# Crystals that contain aluminium: bulk modulus, density, transverse speed of sound and maximum zone-centre phonon frequency without LO shift

This screening covers 13 crystals that contain aluminium. For each crystal, the bulk modulus, density, transverse speed of sound and maximum zone-centre phonon frequency without LO shift were computed at the PET-OMat-S level using UPET 0.3.1.

```
crystal        structure  bulk modulus (GPa)  density (g/cm³)  transverse speed of sound (km/s)  max. phonon at Γ, no LO shift (cm⁻¹)
HfAlPd      half-Heusler              107.68              8.7                               1.1                                   225
AlIn4Sb5              Cm               40.00              5.2                               1.9                                   281
Al2CoNi2Pt          P4mm              171.65              9.5                               2.3                                   325
Ti3Al2W3             R32              164.36              9.8                               2.6                                   312
Al2Ni3Cu3           Pmm2              159.13              7.4                               2.8                                   334
MgAl4As4Se           R3m               61.51              3.5                               3.1                                   379
Al3CuAs2S2         P-4m2               72.04              3.5                               3.3                                   423
NbAl2Ru3           P-3m1              215.14              8.6                               3.5                                   307
Al4GaCo5          P4/mmm              174.87              6.7                               3.7                                   393
Al4NiRhRu2          R-3m              186.53              7.5                               3.8                                   345
Y2Sc4AlN7            R3m              183.11              4.8                               5.1                                   632
YScAl2N4             R3m              195.34              4.7                               5.1                                   685
GaAlN2              R-3m              213.70              5.7                               5.2                                   660
```

In this table, maximum zone-centre phonon frequency without LO shift and transverse speed of sound mostly rise together. A few crystals may depart from this. Compare Al2Ni3Cu3 with NbAl2Ru3. The maximum zone-centre phonon frequency without LO shift is 334 cm⁻¹ for Al2Ni3Cu3 and 307 cm⁻¹ for NbAl2Ru3. The transverse speed of sound, however, is 2.8 km/s for Al2Ni3Cu3 and 3.5 km/s for NbAl2Ru3, so that of Al2Ni3Cu3 is lower.

The transverse speed of sound of GaAlN2 is the highest in this set, at 5.2 km/s. At the other end, HfAlPd has a transverse speed of sound of 1.1 km/s. Averaged over the 3 crystals that contain nitrogen, the transverse speed of sound is 5.1 km/s. Averaged over the rest, it is 2.8 km/s.

Calculations of this kind do not show whether all of these crystals can be made. Some of them exist only on paper.